# Calculated mean nearest-neighbour distance and layer spacing for a set of sheets that contain bromine

Here are the calculated mean nearest-neighbour distance and layer spacing for 11 sheets that contain bromine, obtained with rev-vdW-DF2 in VASP.

| crystal | form | mean nearest-neighbour distance (Å) | layer spacing (Å) |
|---|---|---|---|
| FeCoPBr | 2 layers | 2.21 | 5.195 |
| PdBr2 | 3 layers | 2.64 | 5.682 |
| Fe2PBr | 4 layers | 2.35 | 5.816 |
| Ni3BrCl5 | 2 layers | 2.40 | 5.817 |
| CrBr3 | 3 layers | 2.50 | 6.102 |
| CoBr2 | parallel, Br over Co | 2.57 | 6.114 |
| PbIBr | 3 layers | 3.12 | 6.716 |
| AlCuPBr | 2 layers | 2.37 | 6.780 |
| PbBr2 | parallel, Br over Br | 3.06 | 7.221 |
| TiBrO | 2 layers | 2.21 | 7.965 |
| CoSBr | 4 layers | 2.29 | 7.991 |

The layer spacing is largest for CoSBr (7.991 Å) and smallest for FeCoPBr (5.195 Å). Across these crystals, the layer spacing says little about the mean nearest-neighbour distance. PbIBr and AlCuPBr have nearly the same layer spacing (6.716 Å and 6.780 Å) but clearly different mean nearest-neighbour distances (3.12 Å and 2.37 Å).